Calculations with PET-OMat-S in UPET 0.3.1 gave the volume per atom, formation energy and density of 15 crystals of space group Pmm2, which are listed in the table.

```
crystal         volume per atom (Å³)  formation energy (eV/atom)  density (g/cm³)
CoNi2Pd                         12.1                       0.067             9.70
Co3Ir                           11.9                       0.014            12.88
MnFe2Ni3Pd2                     12.7                      −0.059             9.05
Al2Cu3Ag3                       14.9                      −0.061             7.94
ZnSnAsP                         24.7                      −0.190             4.87
TiCo3Ni3W                       11.7                      −0.215            10.41
Nb2CuIr                         15.8                      −0.217            11.61
TiAl                            16.5                      −0.247             3.77
Nb4ZnAl6Ag2Si3                  16.0                      −0.275             5.84
VNi2Si                          11.6                      −0.309             7.03
WMoN2                           10.3                      −0.314            12.45
Ta3NbCr2C6                      10.7                      −0.314            10.54
Zr3Ti4NbSi8                     16.3                      −0.499             4.99
Nb3MoCN3                        10.9                      −0.675             8.14
Al6Co2CuPt3                     13.5                      −0.705             9.49
```

Of all entries, ZnSnAsP gave the largest volume per atom (24.7 Å³) and WMoN2 the smallest (10.3 Å³). The volume per atom mostly fell as the density rose across the table.

Against this, Nb2CuIr had a higher density than VNi2Si (11.61 g/cm³ and 7.03 g/cm³), while its volume per atom was larger (15.8 Å³ and 11.6 Å³). Nb2CuIr was denser than VNi2Si even though it had the larger volume per atom. The reason was that its atoms were heavier on average, at 110.4 u against 49.1 u. Density is the mean atomic mass divided by the volume per atom, so the heavier atoms more than offset the extra room.